Calculated quantities: formation energy, bulk modulus and shear modulus. Set: 11 crystals that contain germanium. Method: HSE06. Program: unnamed code.

| crystal | formation energy (eV/atom) | bulk modulus (GPa) | shear modulus (GPa) |
|---|---|---|---|
| Ca2SiGeO6 (Fm-3m) | -2.583 | 224.38 | 150 |
| Mo3Ge (Pm-3n) | -0.171 | 267.59 | 140 |
| NbGe2 (P6_222) | -0.412 | 163.40 | 124 |
| ZrTi3Ni4Ge4 (P-43m) | -0.786 | 160.01 | 93 |
| Zr3TiNi4Ge4 (P-43m) | -0.855 | 154.10 | 91 |
| Ti4Ni3PtGe4 (P-43m) | -0.819 | 165.74 | 87 |
| MnCd2Re5Ge4 (Cmmm) | 0.323 | 167.07 | 85 |
| CoGe2 (rutile) | 0.113 | 126.24 | 59 |
| BaAuSi2Ge (I4mm) | -0.371 | 72.97 | 51 |
| Ti3GeN4O2 (P1) | -1.596 | 103.86 | 36 |
| PdGe (NiAs type) | -0.461 | 136.72 | 25 |

Crystals with a higher bulk modulus mostly have a higher shear modulus as well. The tendency does not hold for MnCd2Re5Ge4 compared with ZrTi3Ni4Ge4. Although the bulk modulus of MnCd2Re5Ge4 is higher (167.07 GPa against 160.01 GPa), its shear modulus, 85 GPa, is lower than the 93 GPa of ZrTi3Ni4Ge4. PdGe and BaAuSi2Ge also run counter to the tendency. Of the two, PdGe has the higher bulk modulus (136.72 GPa versus 72.97 GPa), while its shear modulus is lower (25 GPa versus 51 GPa). Bulk modulus ranges from 72.97 GPa for BaAuSi2Ge to 267.59 GPa for Mo3Ge.